This table covers 16 films with (001) faces that contain iron. For each one it gives the mean nearest-neighbour distance and maximum atomic spin moment. We calculated these with PBE, using VASP.

| crystal | crystal structure | film | mean nearest-neighbour distance (Å) | max. spin moment of an atom (μB) |
|---|---|---|---|---|
| FeB(001) | Cmcm | 8.8 Å | 1.94 | 1.8 |
| Fe4B3(001) | C2/c | 11.2 Å | 1.94 | 2.3 |
| LiFeO2(001) | I4_1/amd | 8.4 Å | 2.01 | 3.6 |
| CrFeNiO3(001) | – | 13 Å, Cr at the surface | 2.05 | 3.5 |
| FeNiCuO3(001) | – | 13 Å, Cu at the surface | 2.06 | 3.8 |
| CeFeNiSi(001) | Cmcm | 4.0 Å | 2.25 | 0.6 |
| FeCoMo(001) | – | 12 Å, Mo at the surface | 2.45 | 2.5 |
| Fe4Co(001) | I4/mmm | 21.4 Å | 2.45 | 2.9 |
| Ti2Fe3(001) | – | 7 Å, Ti at the surface | 2.45 | 2.7 |
| Fe(001) | fcc | 8.7 Å | 2.46 | 2.7 |
| FeNi(001) | P2/m | 22.6 Å | 2.49 | 2.8 |
| Fe2Ni2Pd(001) | – | 13 Å, Pd at the surface | 2.49 | 2.9 |
| Mn2Fe2Ni(001) | – | 7 Å, Mn at the surface | 2.51 | 3.7 |
| KFeSe2(001) | C2/c | 7.8 Å | 2.54 | 2.2 |
| FeMo2(001) | Fmmm | 19.3 Å | 2.59 | 2.3 |
| Fe2NiPt3(001) | P2/m | 13.2 Å | 2.64 | 3.1 |

In this table, the mean nearest-neighbour distance and the maximum atomic spin moment do not seem to be related.